### Calculated ionisation energy, electron affinity and band gap for films that contain lead

Below are the ionisation energy, electron affinity and band gap of 16 films that contain lead. None of these numbers are measured. They come from r2SCAN+rVV10 calculations done in VASP 6.6.1. For the structures themselves, a relaxation with PBEsol was done first, and these calculations start from it.

```json
[
  {"crystal": "BaPbTe2(110)", "crystal structure": "–", "film": "10 Å, Pb at the surface", "ionisation energy (eV)": 5.52, "electron affinity (eV)": 4.5, "band gap (eV)": 0.99},
  {"crystal": "PbGeO3(001)", "crystal structure": "C2/m", "film": "20.1 Å", "ionisation energy (eV)": 5.54, "electron affinity (eV)": 4.0, "band gap (eV)": 1.50},
  {"crystal": "PbTe(110)", "crystal structure": "rock salt", "film": "13.7 Å", "ionisation energy (eV)": 4.88, "electron affinity (eV)": 3.9, "band gap (eV)": 0.95},
  {"crystal": "SnPbTe2(110)", "crystal structure": "–", "film": "10 Å, Sn at the surface", "ionisation energy (eV)": 4.06, "electron affinity (eV)": 3.8, "band gap (eV)": 0.29},
  {"crystal": "PbSnS2(100)", "crystal structure": "C2/m", "film": "20.6 Å", "ionisation energy (eV)": 4.30, "electron affinity (eV)": 3.7, "band gap (eV)": 0.60},
  {"crystal": "Pb4Se3S(110)", "crystal structure": "P4/mmm", "film": "15.1 Å", "ionisation energy (eV)": 4.51, "electron affinity (eV)": 3.6, "band gap (eV)": 0.87},
  {"crystal": "PbSe(110)", "crystal structure": "rock salt", "film": "8.6 Å", "ionisation energy (eV)": 4.83, "electron affinity (eV)": 3.5, "band gap (eV)": 1.31},
  {"crystal": "Sn2PbS3(11-20)", "crystal structure": "P-3m1", "film": "8.2 Å", "ionisation energy (eV)": 4.59, "electron affinity (eV)": 3.5, "band gap (eV)": 1.07},
  {"crystal": "Pb5Te4Se(11-20)", "crystal structure": "R-3m", "film": "4.5 Å", "ionisation energy (eV)": 4.85, "electron affinity (eV)": 3.5, "band gap (eV)": 1.35},
  {"crystal": "SnPbTeS(11-20)", "crystal structure": "R3m", "film": "4.3 Å", "ionisation energy (eV)": 4.84, "electron affinity (eV)": 3.4, "band gap (eV)": 1.42},
  {"crystal": "PbS(001)", "crystal structure": "rock salt", "film": "17.7 Å", "ionisation energy (eV)": 4.51, "electron affinity (eV)": 3.3, "band gap (eV)": 1.24},
  {"crystal": "SnPb4Se5(100)", "crystal structure": "I4/mmm", "film": "4.3 Å", "ionisation energy (eV)": 4.82, "electron affinity (eV)": 3.3, "band gap (eV)": 1.56},
  {"crystal": "Sn4PbSe5(110)", "crystal structure": "I4/mmm", "film": "6.0 Å", "ionisation energy (eV)": 4.04, "electron affinity (eV)": 3.2, "band gap (eV)": 0.83},
  {"crystal": "CdPbTeSe(11-20)", "crystal structure": "R3m", "film": "6.4 Å", "ionisation energy (eV)": 5.14, "electron affinity (eV)": 3.2, "band gap (eV)": 1.95},
  {"crystal": "BaSn2PbS4(010)", "crystal structure": "–", "film": "12 Å, Pb at the surface", "ionisation energy (eV)": 5.11, "electron affinity (eV)": 3.0, "band gap (eV)": 2.06},
  {"crystal": "Pb4TeSe2S(100)", "crystal structure": "I4/mmm", "film": "6.2 Å", "ionisation energy (eV)": 4.33, "electron affinity (eV)": 3.0, "band gap (eV)": 1.31}
]
```

The ionisation energy and the band gap broadly move together here. A higher ionisation energy usually means a larger band gap, though not in every case. The trend does not hold everywhere. BaPbTe2(110) has a higher ionisation energy than SnPb4Se5(100) (5.52 eV vs. 4.82 eV), and still its band gap (0.99 eV) is smaller than that of SnPb4Se5(100) (1.56 eV).

PbSnS2(100) and Pb4TeSe2S(100) have nearly the same ionisation energy (4.30 eV and 4.33 eV), but their band gaps differ clearly, at 0.60 eV and 1.31 eV. The band gap is largest for BaSn2PbS4(010), with 2.06 eV, and smallest for SnPbTe2(110), with 0.29 eV.